The table lists the mean nearest-neighbour distance, work function and density of states near the Fermi level of 14 films with (11-20) faces that contain nitrogen, calculated with PBE in Quantum ESPRESSO 7.5.

\begin{tabular}{lrrrrr}
\hline
crystal & crystal structure & film & mean nearest-neighbour distance (Å) & work function (eV) & DOS within 0.2 eV of the Fermi level (states/eV per atom) \\
\hline
Ni3N(11-20) & P6\_322 & 9.2 Å & 1.85 & 4.538 & 0.8 \\
MoN(11-20) & WC type & 7.2 Å & 2.12 & 4.327 & 0.7 \\
TaNbCN(11-20) & R3m & 4.7 Å & 2.14 & 4.115 & 0.6 \\
Nb3CN2(11-20) & P-6m2 & 6.0 Å & 2.11 & 4.014 & 0.6 \\
Hf4N3(11-20) & R3m & 6.4 Å & 2.12 & 3.560 & 0.6 \\
NbWCN(11-20) & P3m1 & 7.4 Å & 2.12 & 4.323 & 0.6 \\
Ta3Nb2N5(11-20) & – & 7 Å, Nb at the surface & 2.15 & 4.001 & 0.5 \\
Ti2PN(11-20) & R-3m & 4.8 Å & 2.19 & 4.205 & 0.5 \\
Hf3N2(11-20) & R-3m & 9.7 Å & 2.18 & 3.250 & 0.5 \\
ZrTaCN(11-20) & R3m & 4.8 Å & 2.16 & 3.648 & 0.5 \\
TiNbCN(11-20) & R3m & 7.7 Å & 2.07 & 3.518 & 0.5 \\
TaWN2(11-20) & P3m1 & 7.7 Å & 1.99 & 3.675 & 0.4 \\
TiSiN2(11-20) & R-3m & 8.3 Å & 1.94 & 4.173 & 0.4 \\
HfWN2(11-20) & P-6m2 & 7.3 Å & 2.08 & 3.010 & 0.3 \\
\hline
\end{tabular}

Across the table, the mean nearest-neighbour distance ranged from 1.85 Å for Ni3N(11-20) to 2.19 Å for Ti2PN(11-20). Across the entries, the mean nearest-neighbour distance and the work function varied without a clear pattern between them. With an almost equal mean nearest-neighbour distance, at 2.19 Å and 2.18 Å, Ti2PN(11-20) and Hf3N2(11-20) still differed in the work function, at 4.205 eV and 3.250 eV.